## Crystals that contain aluminium: calculated elastic constant C11, Poisson's ratio, density and Young's modulus

The table below contains 13 crystals that contain aluminium, together with their elastic constant C11, Poisson's ratio, density and Young's modulus as calculated in UPET with PET-OMAD-S.

```
crystal    structure  C11 (GPa)  Poisson's ratio  density (g/cm³)  Young's modulus (GPa)
Sc3AlO         Pm-3m     183.37           0.2176             3.62                  165.1
AlPS4            I-4      43.95           0.2314             2.34                   38.5
AlAgSiTe4        I-4      46.00           0.2514             5.40                   48.5
MgAl2GeN4        I-4     252.83           0.2631             3.88                  250.0
Al2RhIr       P4/mmm     328.78           0.2813            10.95                  275.1
AlIr       CsCl type     349.65           0.2855            13.63                  292.3
AlP         wurtzite     140.90           0.2897             2.35                  103.8
AlNiCu          P3m1     229.73           0.3137             6.85                  159.4
AlAgTe2        I-42d      62.77           0.3455             5.39                   44.0
Al3NiPtRh       P4mm     222.53           0.3557             9.27                  153.2
Al2NiMo      Heusler     204.40           0.3608             6.50                  134.2
ZnAl4Pd         I422     142.78           0.3656             4.90                   82.0
Y3AlN4          P3m1     165.06           0.3910             4.60                   69.7
```

The elastic constant C11 is highest for AlIr, at 349.65 GPa, and lowest for AlPS4, at 43.95 GPa. As a general tendency, the Young's modulus is higher where the elastic constant C11 is higher. The tendency does not hold for every pair. For Al3NiPtRh, the elastic constant C11 is higher than for Sc3AlO (222.53 GPa and 183.37 GPa), but the Young's modulus is lower (153.2 GPa and 165.1 GPa).